Comparison of crystals that contain tin by volume per atom and density

Listed are 10 crystals that contain tin together with their volume per atom and density. The numbers come from calculations with vdW-DF-cx, run in SIESTA 5.4.2.

\begin{tabular}{lrr}
\hline
crystal & volume per atom (Å³) & density (g/cm³) \\
\hline
Mg7Sn (P-6m2) & 23.030 & 2.6 \\
Mg2Sn (antifluorite) & 26.230 & 3.5 \\
Si5Sn3 (I-42m) & 20.466 & 5.0 \\
SnF4 (C2/c) & 11.540 & 5.6 \\
GeSnSe2 (Cmc2\_1) & 25.759 & 5.6 \\
Sn2TeSe (P4/mmm) & 30.136 & 6.1 \\
Sn2TeSe (R-3m) & 29.581 & 6.2 \\
SiSn3 (I-42d) & 25.108 & 6.4 \\
InSnTe2 (P4/mmm) & 31.419 & 6.5 \\
Ag5Au4Sn3 (P3m1) & 19.107 & 12.2 \\
\hline
\end{tabular}

In this table the density and the volume per atom show no clear relation to each other. To get the density, divide the mean atomic mass (in u) by the volume per atom (in Å³) and multiply by 1.6605. The result is in g/cm³. The density spans a range from 2.6 g/cm³ for Mg7Sn up to 12.2 g/cm³ for Ag5Au4Sn3, which mark the lowest and highest values in the set.